## Table of crystals of space group Pm that contain germanium with volume per atom and lattice parameter b

Here we collect volume per atom and lattice parameter b of 17 crystals of space group Pm that contain germanium, each value calculated with SevenNet-l3i5 using SevenNet. These calculations do not show whether all of these crystals can be made, and some exist only on paper.

| crystal | volume per atom (Å³) | b (Å) |
|---|---|---|
| Cu2AgGe | 14.685 | 4.2774 |
| La2MnCoSiGe | 20.653 | 4.1592 |
| SiGe2Sn | 25.188 | 4.1257 |
| NbSi2Ge4Pb | 21.733 | 3.8284 |
| ZrTiSiGe | 17.146 | 3.7727 |
| ZrTi3Si2Ge2 | 16.393 | 3.7025 |
| NiPdPt2Ge4 | 16.029 | 3.6902 |
| Hf2Ti2Si3Ge | 16.488 | 3.6840 |
| NiPdPt4Ge3 | 15.398 | 3.6459 |
| Pd3PtSiGe3 | 16.373 | 3.6116 |
| PdPt3Si2Ge2 | 16.166 | 3.6081 |
| Ni3PtSiGe3 | 14.055 | 3.5696 |
| Pd4SiGe3 | 16.314 | 3.5497 |
| Ni3PdSi2Ge2 | 13.658 | 3.4263 |
| Co3PtSiGe3 | 13.839 | 3.3660 |
| Co2Ni2Si3Ge | 12.319 | 3.2046 |
| CdGeH2O4 | 9.389 | 3.0833 |

For the lattice parameter b, Cu2AgGe leads the table with 4.2774 Å, and CdGeH2O4 comes last with 3.0833 Å. We see a general tendency for a larger lattice parameter b to go with a larger volume per atom. Cu2AgGe and Hf2Ti2Si3Ge do not fit the tendency. With the larger lattice parameter b (4.2774 Å against 3.6840 Å), Cu2AgGe still has the smaller volume per atom (14.685 Å³ against 16.488 Å³).